### A table of maximum atomic spin moment and density of states near the Fermi level for point defects in crystals that contain nickel

Here we look at 16 point defects in crystals that contain nickel. Their maximum atomic spin moment and density of states near the Fermi level were calculated with PBE, using GPAW, and are given in the table.

| crystal | crystal structure | defect | max. spin moment of an atom (μB) | DOS within 0.4 eV of the Fermi level (states/eV per atom) |
|---|---|---|---|---|
| Al3CoNiRu | P3m1 | 16.7% Pd | 0.132 | 0.48 |
| CoNiSi4 | P4/mmm | Mn-doped, cell of 24 atoms | 0.253 | 0.34 |
| Co2Ni9Pt | P4/mmm | 11.1% Cu | 1.808 | 1.43 |
| Co2NiCu3 | P-3m1 | 25% Pd | 1.756 | 0.82 |
| Fe2Co2NiPt | P4mm | Co vacancy (13-fold site), cell of 23 atoms | 2.842 | 0.86 |
| Ni | I4/mmm | 12.5% Zn, +1.5% biaxial strain in the (001) plane | 0.566 | 1.30 |
| Fe3CoNi8 | Pmmm | 12.5% Au | 2.902 | 0.90 |
| Fe7Ni | Im-3m | Au-doped, cell of 32 atoms | 2.600 | 0.93 |
| Fe6NiPt | Fm-3m | Fe-on-Pt antisite, cell of 32 atoms | 2.648 | 1.15 |
| FeNiP | P-62m | Fe-on-P antisite (next to 3 Fe and 6 Ni), cell of 27 atoms | 2.840 | 0.72 |
| FeNi | P4/mmm | 25% Cu | 2.632 | 0.79 |
| Fe2Ni3Pt3 | P4mm | 8.33% Cu | 3.068 | 0.94 |
| Al3Co2Ni | P-3m1 | Ni vacancy, cell of 35 atoms | 0.379 | 0.56 |
| NiMoSi | half-Heusler | Ge-doped, cell of 24 atoms | 1.154 | 0.96 |
| MnInNi2 | Heusler | Ni vacancy, cell of 31 atoms | 3.551 | 0.67 |
| MnNi | CsCl type | Mn vacancy, cell of 31 atoms | 3.447 | 0.67 |

Looking at the maximum atomic spin moment, the two ends are the Ni vacancy in MnInNi2 (3.551 μB) and Al3CoNiRu with 16.7% Pd (0.132 μB). Comparing the maximum atomic spin moment with the density of states near the Fermi level does not show a clear pattern for these crystals. We split the table into the 7 crystals that contain iron and the others. The mean maximum atomic spin moment is 2.790 μB for the first group and 1.450 μB for the second.